For 11 crystals of space group Cm that contain nitrogen, we calculated the band gap and formation energy with PBE in ABINIT, and the results are gathered in the table below. The mean atomic mass is simply worked out from the formula, so it is not a result of the calculations.

```
crystal      mean atomic mass (u)  band gap (eV)  formation energy (eV/atom)
In5BN6                         56            0.0                       0.142
Al3B5As4N4                     31            0.0                      -0.227
Ga6PN5                         43            0.0                      -0.316
Al3In4BN8                      41            0.8                      -0.328
AlGa2P2N                       40            0.4                      -0.441
YAl2In3N6                      48            0.9                      -0.552
YAl3In4N8                      46            0.9                      -0.567
NaLi2C3N3O3                    14            4.7                      -0.999
Y2AlBN4                        34            1.8                      -1.045
Al3BN4                         18            4.3                      -1.139
GaAl3N4                        26            3.4                      -1.165
```

Crystals with a higher formation energy mostly have a smaller band gap, although this is a tendency rather than a strict rule. An exception appears with NaLi2C3N3O3 and GaAl3N4. The band gap of NaLi2C3N3O3 is larger (4.7 eV, against 3.4 eV for GaAl3N4), even though NaLi2C3N3O3 has the higher formation energy (-0.999 eV/atom, against -1.165 eV/atom). For the 4 crystals that contain indium, the mean formation energy comes to -0.326 eV/atom. The remaining crystals average -0.762 eV/atom. The highest formation energy in the table belongs to In5BN6 (0.142 eV/atom). The lowest formation energy belongs to GaAl3N4 (-1.165 eV/atom).